Minimum direct gaps of crystals that contain oxygen

For 15 crystals that contain oxygen, the minimum direct gaps were calculated with HSE06, using the unnamed code, and the results are collected in the following table. The calculations use structures that had previously been relaxed with r2SCAN. The mean atomic mass is included for reference. It is derived from the formula, not from the calculations.

| crystal | structure | minimum direct gap (eV) | mean atomic mass (u) |
|---|---|---|---|
| La2CdSiO6 | R-3 | 5.840 | 51 |
| SiO2 | P6_222 | 7.693 | 20 |
| MgAl2O4 | spinel | 7.192 | 20 |
| Ba2HfTiO6 | Fm-3m | 3.989 | 60 |
| Ca2SnO4 | Pbam | 4.569 | 38 |
| BaPdO3 | P6_3/mmc | 3.468 | 58 |
| ZrO2 | P2_1/c | 5.258 | 41 |
| NaBiO2 | R-3m | 2.582 | 66 |
| Ba2ZrTiO6 | Fm-3m | 3.867 | 51 |
| LuNbO4 | P-4m2 | 3.444 | 55 |
| ZrSn2Pb3O9 | Cmmm | 3.786 | 73 |
| Sc2AlGaO6 | Cm | 4.663 | 28 |
| La2Si2O7 | P2_1/m | 6.689 | 41 |
| ScInCu2O4 | P-3m1 | 3.100 | 44 |
| ZnSnO3 | R-3 | 3.435 | 46 |

In general, a higher mean atomic mass goes together with a smaller minimum direct gap. Not every pair follows this pattern. For Ba2HfTiO6 the mean atomic mass is 60 u and for ScInCu2O4 it is 44 u, so Ba2HfTiO6 has the higher mean atomic mass, yet the minimum direct gap of Ba2HfTiO6, 3.989 eV, is larger than the 3.100 eV of ScInCu2O4. Comparing La2CdSiO6 with Ca2SnO4 yields one more exception: the mean atomic mass is higher for La2CdSiO6 (51 u) than for Ca2SnO4 (38 u), but the minimum direct gap of La2CdSiO6 (5.840 eV) is larger than that of Ca2SnO4 (4.569 eV).